# Mean nearest-neighbour distance, minimum direct gap and density: results for crystals that contain selenium

The table below lists mean nearest-neighbour distance, minimum direct gap and density for 16 crystals that contain selenium, calculated with PBEsol in GPAW 26.7.0. Unlike the other columns, mean atomic mass follows from the formula alone.

```
crystal       structure  mean nearest-neighbour distance (Å)  minimum direct gap (eV)  mean atomic mass (u)  density (g/cm³)
Mg2SeS              R3m                                 2.48                     2.61                    40            2.728
Mg5TeSe4           I4/m                                 2.68                     1.65                    57            4.398
Zn4Se3S              Cm                                 2.38                     1.40                    66            5.107
ZnCdSe2          Pmc2_1                                 2.49                     0.79                    84            5.566
BaSeS                Cc                                 2.58                     0.99                    83            4.529
Cs2SeI3Br3          R3m                                 2.95                     1.28                   107            4.714
Al2Cu2SeS3           C2                                 2.29                     1.47                    45            3.905
CdPb2SeS2         P-3m1                                 2.86                     0.62                   112            7.631
Zn3PbTe2Se2          Cm                                 2.55                     1.24                   102            6.157
Na3AsSe3            R3c                                 2.64                     1.89                    54            3.706
Ca5TeSe4           I4/m                                 2.92                     2.28                    64            4.024
CdCu2SiSe2S2       Fmm2                                 2.28                     0.71                    61            5.001
Cd3TeSe2         Cmc2_1                                 2.66                     0.23                   104            5.774
Hf4SeS7             R3m                                 2.54                     0.30                    85            6.250
BiSbTe2Se            Cm                                 2.94                     0.15                   133            7.208
Zn2SeS           P6_3mc                                 2.35                     1.44                    60            4.843
```

Crystals with a larger minimum direct gap mostly have a lower density. An exception: Zn4Se3S has a minimum direct gap of 1.40 eV against 0.99 eV for BaSeS, so the larger value, but a density of 5.107 g/cm³ against 4.529 g/cm³, which is higher. Zn3PbTe2Se2 and CdCu2SiSe2S2 also break the tendency. Zn3PbTe2Se2 has the larger minimum direct gap of the two, 1.24 eV against 0.71 eV, but its density of 6.157 g/cm³ is higher than the 5.001 g/cm³ of CdCu2SiSe2S2. The 4 crystals that contain cadmium have a mean minimum direct gap of 0.59 eV. The others average 1.39 eV.